# Table of band gaps: crystals of space group Pnma

Calculations with AM05 in Quantum ESPRESSO 7.5 give the band gaps of the 6 crystals of space group Pnma collected in the table. All structures had first been relaxed with PBE, and the calculations were then done on them. The mean atomic mass is not a result of the calculations. It follows directly from the chemical formula.

```
crystal,band gap (eV),mean atomic mass (u)
ScF3,5.73,25.5
IrSi,0.00,110.2
ZrSi,0.00,59.7
YF3,7.55,36.5
PdSi,0.00,67.3
LaF3,6.64,49.0
```

As a rule, though not always, the crystals whose mean atomic mass is higher are those whose band gap is smaller. Compare YF3 with ScF3. The mean atomic mass of YF3 is 36.5 u, that of ScF3 25.5 u, and yet the band gap of YF3 (7.55 eV) is larger than that of ScF3 (5.73 eV). Dividing the table into the 3 crystals that contain silicon and those that do not gives mean band gap values of 0.00 eV and 6.64 eV respectively. The series ScF3 5.73 eV, YF3 7.55 eV, LaF3 6.64 eV differs in a single element, taken from further down the same group each time, yet the band gap does not follow a steady trend along it.